This section turns to 13 films with (11-20) faces that contain arsenic, whose mean nearest-neighbour distance and surface energy were computed with PET-OMat-S as implemented in UPET and are listed in the table that follows.

```
crystal	crystal structure	film	mean nearest-neighbour distance (Å)	surface energy (J/m²)
TiAs(11-20)	P6_3/mmc	9.0 Å	2.495	1.30
In2AsN(11-20)	P3m1	3.9 Å	2.209	0.22
Al3As2P(11-20)	P3m1	6.0 Å	2.406	0.79
AlGa2As3(11-20)	P3m1	10.1 Å	2.470	0.61
BeGeAs2(11-20)	R3m	3.9 Å	2.274	0.57
BaMg2As2(11-20)	P-3m1	6.7 Å	2.778	0.63
Ga5As4P(11-20)	R3m	4.0 Å	2.397	0.46
Mg2AsI(11-20)	R3m	4.5 Å	2.584	0.24
In3As2P(11-20)	P3m1	6.5 Å	2.618	0.51
GaIn2SbAs2(11-20)	P3m1	4.3 Å	2.579	0.30
BaHfAs2(11-20)	R-3m	10.0 Å	2.810	0.71
Ni2AsP(11-20)	P-6m2	8.7 Å	2.289	1.02
AlIn4As3P2(11-20)	R3m	6.4 Å	2.548	0.52
```

- The mean nearest-neighbour distance offers little guidance as to the surface energy here, since the two show no clear connection across the table.
- A close match in mean nearest-neighbour distance does not guarantee a similar surface energy: BeGeAs2(11-20) and Ni2AsP(11-20), with 2.274 Å and 2.289 Å, have a surface energy of 0.57 J/m² and 1.02 J/m² respectively.
- The largest mean nearest-neighbour distance in the table is found for BaHfAs2(11-20), namely 2.810 Å, and the smallest for In2AsN(11-20), namely 2.209 Å.